Distance to the site's neighbours and density of states near the Fermi level of point defects in crystals that contain oxygen

The rows hold 17 point defects in crystals that contain oxygen. Their distance to the site's neighbours and density of states near the Fermi level are calculated values, obtained with PBEsol in VASP.

```json
[
  {"crystal": "RuO2", "crystal structure": "P4_2/mnm", "defect": "Al-doped, cell of 24 atoms", "mean distance to neighbours (Å)": 1.9023, "DOS within 0.4 eV of the Fermi level (states/eV per atom)": 0.65},
  {"crystal": "FeCO3", "crystal structure": "R-3c", "defect": "12.5% B", "mean distance to neighbours (Å)": 1.3824, "DOS within 0.4 eV of the Fermi level (states/eV per atom)": 0.63},
  {"crystal": "CoPdSO", "crystal structure": "R3m", "defect": "N-doped, cell of 28 atoms", "mean distance to neighbours (Å)": 1.9055, "DOS within 0.4 eV of the Fermi level (states/eV per atom)": 0.57},
  {"crystal": "Ru3PbO8", "crystal structure": "C2/m", "defect": "Sb-doped, cell of 24 atoms", "mean distance to neighbours (Å)": 1.9963, "DOS within 0.4 eV of the Fermi level (states/eV per atom)": 0.57},
  {"crystal": "VO2", "crystal structure": "P4_2/mnm", "defect": "Al-doped, cell of 24 atoms", "mean distance to neighbours (Å)": 1.9017, "DOS within 0.4 eV of the Fermi level (states/eV per atom)": 0.49},
  {"crystal": "CoPtO2", "crystal structure": "R-3m", "defect": "Se-doped, cell of 28 atoms", "mean distance to neighbours (Å)": 2.0190, "DOS within 0.4 eV of the Fermi level (states/eV per atom)": 0.47},
  {"crystal": "TiVO4", "crystal structure": "Cmmm", "defect": "6.25% Cl", "mean distance to neighbours (Å)": 2.3372, "DOS within 0.4 eV of the Fermi level (states/eV per atom)": 0.46},
  {"crystal": "IrO2", "crystal structure": "P4_2/mnm", "defect": "Al-doped, cell of 24 atoms", "mean distance to neighbours (Å)": 1.9158, "DOS within 0.4 eV of the Fermi level (states/eV per atom)": 0.44},
  {"crystal": "IrWO4", "crystal structure": "P-42_1m", "defect": "25% Nb", "mean distance to neighbours (Å)": 2.0044, "DOS within 0.4 eV of the Fermi level (states/eV per atom)": 0.41},
  {"crystal": "ZrRuPb2O6", "crystal structure": "I4mm", "defect": "4.17% N", "mean distance to neighbours (Å)": 2.0041, "DOS within 0.4 eV of the Fermi level (states/eV per atom)": 0.32},
  {"crystal": "Ba2NbFeO6", "crystal structure": "P4/mmm", "defect": "16.7% F", "mean distance to neighbours (Å)": 2.0515, "DOS within 0.4 eV of the Fermi level (states/eV per atom)": 0.30},
  {"crystal": "Li2HfVO4", "crystal structure": "P4/mmm", "defect": "25% Ag", "mean distance to neighbours (Å)": 2.2866, "DOS within 0.4 eV of the Fermi level (states/eV per atom)": 0.25},
  {"crystal": "BaTaO3", "crystal structure": "cubic perovskite", "defect": "25% Nb", "mean distance to neighbours (Å)": 2.0561, "DOS within 0.4 eV of the Fermi level (states/eV per atom)": 0.24},
  {"crystal": "Sr2TiNbO6", "crystal structure": "I4/m", "defect": "Ba-doped, cell of 30 atoms", "mean distance to neighbours (Å)": 2.8274, "DOS within 0.4 eV of the Fermi level (states/eV per atom)": 0.21},
  {"crystal": "InCu3O2", "crystal structure": "R-3m", "defect": "F-doped, cell of 24 atoms", "mean distance to neighbours (Å)": 2.5320, "DOS within 0.4 eV of the Fermi level (states/eV per atom)": 0.17},
  {"crystal": "TaCrO4", "crystal structure": "Cmmm", "defect": "Nb-doped, cell of 24 atoms", "mean distance to neighbours (Å)": 1.9918, "DOS within 0.4 eV of the Fermi level (states/eV per atom)": 0.16},
  {"crystal": "CaCd3O4", "crystal structure": "P4/mmm", "defect": "16.7% Sb", "mean distance to neighbours (Å)": 2.3708, "DOS within 0.4 eV of the Fermi level (states/eV per atom)": 0.12}
]
```

- The highest density of states near the Fermi level belongs to Al-doped RuO2 (0.65 states/eV per atom), and the lowest density of states near the Fermi level to CaCd3O4 with 16.7% Sb (0.12 states/eV per atom).
- Where the density of states near the Fermi level is higher, the distance to the site's neighbours is mostly smaller.
- One exception is TiVO4 with 6.25% Cl. Its density of states near the Fermi level is higher than that of Nb-doped TaCrO4, 0.46 states/eV per atom against 0.16 states/eV per atom. Yet its distance to the site's neighbours is larger, 2.3372 Å against 1.9918 Å.
- The mean density of states near the Fermi level is 0.51 states/eV per atom for the 3 crystals that contain ruthenium, and 0.35 states/eV per atom for the rest.